For 9 films with (110) faces, band gap, ionisation energy and electron affinity were calculated with PBEsol, using PySCF. The results are collected below. All structures were taken from an earlier relaxation with PBE.

```json
[
  {"crystal": "BaTe(110)", "crystal structure": "rock salt", "film": "12.5 Å", "band gap (eV)": 1.06, "ionisation energy (eV)": 3.3, "electron affinity (eV)": 2.2},
  {"crystal": "InSb(110)", "crystal structure": "zinc blende", "film": "11.7 Å", "band gap (eV)": 0.46, "ionisation energy (eV)": 4.5, "electron affinity (eV)": 4.0},
  {"crystal": "Al5Sb2As3(110)", "crystal structure": "–", "film": "10 Å, Sb at the surface", "band gap (eV)": 0.21, "ionisation energy (eV)": 4.7, "electron affinity (eV)": 4.5},
  {"crystal": "Al3SbAs2(110)", "crystal structure": "–", "film": "12 Å, Sb at the surface", "band gap (eV)": 0.47, "ionisation energy (eV)": 4.7, "electron affinity (eV)": 4.2},
  {"crystal": "AlAs(110)", "crystal structure": "zinc blende", "film": "6.1 Å", "band gap (eV)": 0.23, "ionisation energy (eV)": 5.4, "electron affinity (eV)": 5.2},
  {"crystal": "BP(110)", "crystal structure": "zinc blende", "film": "9.6 Å", "band gap (eV)": 0.45, "ionisation energy (eV)": 5.7, "electron affinity (eV)": 5.2},
  {"crystal": "AlP(110)", "crystal structure": "zinc blende", "film": "13.6 Å", "band gap (eV)": 0.97, "ionisation energy (eV)": 5.7, "electron affinity (eV)": 4.8},
  {"crystal": "CdSe(110)", "crystal structure": "zinc blende", "film": "4.4 Å", "band gap (eV)": 1.98, "ionisation energy (eV)": 5.8, "electron affinity (eV)": 3.8},
  {"crystal": "CdS(110)", "crystal structure": "zinc blende", "film": "6.3 Å", "band gap (eV)": 1.73, "ionisation energy (eV)": 6.0, "electron affinity (eV)": 4.2}
]
```

Band gap and electron affinity mostly change in opposite directions, with larger band gaps going along with smaller electron affinities. The trend does not always hold. BP(110) has a larger band gap than Al5Sb2As3(110) (0.45 eV against 0.21 eV), yet its electron affinity is larger: 5.2 eV compared with 4.5 eV. A mean electron affinity of 4.7 eV holds for the 4 crystals that contain aluminium. The rest average 3.9 eV.